### Computed band gaps for a set of crystals of space group P-4m2

Calculated values (revPBE, Elk) of the band gaps are tabulated for 20 crystals of space group P-4m2. Geometries: relaxed earlier with PBEsol. Unlike the other columns, the mean atomic mass is fixed by the formula.

```
crystal      band gap (eV)  mean atomic mass (u)
GaInSb2               0.00                107.02
GaAlN2                2.86                 31.18
AlGa2InP4             1.51                 50.64
Ga2AsP                1.21                 61.34
ZrHfO4                4.31                 55.62
LuNbO4                1.38                 55.31
AlGa3Sb2As2           0.44                 78.69
ScNbO4                1.91                 33.64
Al2SbAs               0.80                 62.66
AlGa2InAs4            0.53                 72.62
GaInAs2               0.00                 83.60
InAlSb2               0.68                 96.33
AlGa3As2P2            1.30                 55.99
GaInBi2               0.00                150.63
ZrNbO4                0.00                 41.35
YNbO4                 1.73                 40.97
GaAlP2                1.66                 39.66
Al2AsP                1.29                 39.96
AlSbP2                0.00                 52.67
NbInO4                2.06                 45.29
```

The band gap and the mean atomic mass tend to move in opposite directions. An exception is Ga2AsP: its band gap is larger than that of ZrNbO4 (1.21 eV against 0.00 eV), yet its mean atomic mass is higher (61.34 u against 41.35 u). Mean band gap: 0.38 eV for the 5 crystals that contain antimony, 1.45 eV for all others. It is not shown by these calculations that all of the crystals can be made. Some exist only on paper.